For 6 crystals of space group P-43m I calculated the volume per atom and effective hole mass with SCAN, running the calculations in GPAW. The table lists the results. The mean atomic mass is not a result of the calculations. It follows directly from each formula.

```
crystal	volume per atom (Å³)	hole mass (mₑ)	mean atomic mass (u)
GaAl3N4	10.7	0.641	26
Zn4SeS3	20.1	0.361	55
ZnCd3S4	23.5	0.368	66
Be4SeS3	15.1	0.435	26
Cd4SeS3	25.9	0.302	78
ZnCd3Te4	32.7	0.194	114
```

Crystals with a larger volume per atom mostly have a higher mean atomic mass as well.